**Exercise on films that contain gadolinium: net spin moment per atom and band gap**

The table below lists the net spin moment per atom and band gap of 6 films that contain gadolinium, all calculated with r2SCAN in VASP 6.6.1. We did not relax the structures again, since they had already been relaxed with PBEsol.

```
crystal             crystal structure                    film  net moment per atom (μB)  band gap (eV)
La2GdP3(001)                        –  8 Å, La at the surface                      1.16          0.000
GdP(001)                            –  8 Å, Gd at the surface                      3.50          0.000
Gd10Y5Au3Te12(001)                  –  9 Å, Gd at the surface                      2.50          0.000
KGdS2(11-20)                     R-3m                   8.1 Å                      1.75          2.597
Gd2O3(0001)                     P-3m1                   5.8 Å                      2.80          3.819
GdCl3(0001)                    P6_3/m                   8.1 Å                      1.75          4.048
```

The net spin moment per atom ranges from 1.16 μB for La2GdP3(001) to 3.50 μB for GdP(001). We looked for a link between the band gap and the net spin moment per atom in this table and found none that is clear.